We calculated the formation energy and volume per atom of 10 crystals of space group Pm-3m at the SevenNet-l3i5 level with SevenNet. The values are listed in the table below. Unlike the other columns, the mean atomic mass is obtained from the formula alone and not from the calculations.

```
crystal   formation energy (eV/atom)  volume per atom (Å³)  mean atomic mass (u)
Sc3CuO                        -1.398                  16.2                    43
CeRh3B                        -0.772                  15.3                    92
Sc3SnC                        -0.810                  18.7                    53
CoRu3Si8                      -0.366                  14.7                    49
Ca3PbO                        -1.557                  23.3                    69
Ta4CN3                        -0.839                  10.9                    97
Ti3TlN                        -0.806                  15.0                    72
Y3GaC                         -0.515                  23.1                    70
MgZn3O4                       -1.649                  10.1                    36
MgNi3C                        -0.193                  11.1                    42
```

Ca3PbO shows the largest volume per atom of all entries, 23.3 Å³. At the other end of the range lies MgZn3O4, with 10.1 Å³. The volume per atom and the mean atomic mass do not appear to be correlated in any obvious way for these crystals. Ta4CN3 (10.9 Å³) and MgNi3C (11.1 Å³) differ little in volume per atom. Their mean atomic masses, 97 u and 42 u, are however clearly distinct.